**Table of maximum zone-centre phonon frequency without LO shift, minimum optical phonon frequency and density for crystals of space group C2/m that contain oxygen**

Below are calculated maximum zone-centre phonon frequency without LO shift, minimum optical phonon frequency and density for 9 crystals of space group C2/m that contain oxygen. Method: MACE-MPA-0, program: MACE. The mean atomic mass is simply taken from each formula and isn't part of the calculated results.

```
crystal,"max. phonon at Γ, no LO shift (cm⁻¹)",min. optical phonon at Γ (cm⁻¹),density (g/cm³),mean atomic mass (u)
AlRuBi2O6,625,-165.6,8.7,64.20
Mg2CuHg3O6,605,59.5,8.1,67.49
Ba3IrO6,657,65.9,6.6,70.02
TiRuSb2O6,606,-259.4,6.2,48.85
In4TeSeO4,515,-46.3,6.2,72.98
HfV3O8,770,-126.9,5.8,38.28
ScTaO4,827,65.1,5.7,48.32
YNbO4,819,-42.3,4.3,40.97
MgAs2O6,913,93.1,3.8,30.02
```

On the whole, mean atomic mass goes down as maximum zone-centre phonon frequency without LO shift goes up: where the maximum zone-centre phonon frequency without LO shift is higher, the mean atomic mass tends to be lower. Compare Ba3IrO6 and TiRuSb2O6: Ba3IrO6 has a maximum zone-centre phonon frequency without LO shift of 657 cm⁻¹ and TiRuSb2O6 one of 606 cm⁻¹, so Ba3IrO6 has the higher maximum zone-centre phonon frequency without LO shift. Its mean atomic mass is higher, though: 70.02 u for Ba3IrO6, 48.85 u for TiRuSb2O6.

Of all the crystals here, In4TeSeO4 has the lowest maximum zone-centre phonon frequency without LO shift, 515 cm⁻¹, and MgAs2O6 the highest, 913 cm⁻¹. With maximum zone-centre phonon frequency without LO shift values of 605 cm⁻¹ and 606 cm⁻¹, Mg2CuHg3O6 and TiRuSb2O6 are almost level. Their mean atomic mass is not, at 67.49 u for Mg2CuHg3O6 and 48.85 u for TiRuSb2O6. Reading the table: any negative frequency is really an imaginary frequency, and it tells us the structure isn't stable in this arrangement. Calculations like these don't tell us whether all of these crystals can actually be made. Some of them exist only on paper.